## Films that contain titanium and their computed ionisation energy, mean nearest-neighbour distance, minimum direct gap and electron affinity

For 9 films that contain titanium, the following table gives the ionisation energy, mean nearest-neighbour distance, minimum direct gap and electron affinity. These values come from calculations with PBE, carried out in Quantum ESPRESSO 7.5.

| crystal | crystal structure | film | ionisation energy (eV) | mean nearest-neighbour distance (Å) | minimum direct gap (eV) | electron affinity (eV) |
|---|---|---|---|---|---|---|
| Rb2TiCl6(111) | Fm-3m | 17.7 Å | 6.7 | 2.625 | 2.24 | 4.50 |
| HfTiO4(100) | P-42_1m | 4.8 Å | 7.8 | 1.867 | 3.65 | 4.15 |
| TiSiO4(010) | Cmmm | 6.4 Å | 7.7 | 1.794 | 1.50 | 6.23 |
| Sr2HfTiO6(100) | I4/m | 8.5 Å | 6.0 | 2.057 | 2.92 | 3.11 |
| TiO2(100) | – | 14 Å, O at the surface | 7.6 | 1.873 | 2.22 | 5.34 |
| MgTiCu2O4(010) | C2/m | 7.6 Å | 4.6 | 1.869 | 0.55 | 4.10 |
| Mg2TiGeO6(0001) | – | 9 Å, Ge at the surface | 7.2 | 1.844 | 3.47 | 3.76 |
| Sr2TiSnO6(100) | I4/m | 11.3 Å | 6.2 | 2.059 | 2.70 | 3.56 |
| Ba2TiO4(001) | I4/mmm | 6.7 Å | 3.3 | 2.219 | 1.96 | 1.42 |

Of all the crystals in the table, TiSiO4(010) has the largest electron affinity, at 6.23 eV, whereas Ba2TiO4(001) has the smallest electron affinity, at 1.42 eV. A general trend links the two properties, in that a larger electron affinity usually comes with a higher ionisation energy. TiO2(100) and HfTiO4(100) run against this tendency. TiO2(100) has the larger electron affinity (5.34 eV against 4.15 eV), while its ionisation energy of 7.6 eV is lower than the 7.8 eV of HfTiO4(100). Although HfTiO4(100) and MgTiCu2O4(010) hardly differ in electron affinity (4.15 eV and 4.10 eV), they are clearly apart in ionisation energy, the values being 7.8 eV for HfTiO4(100) and 4.6 eV for MgTiCu2O4(010).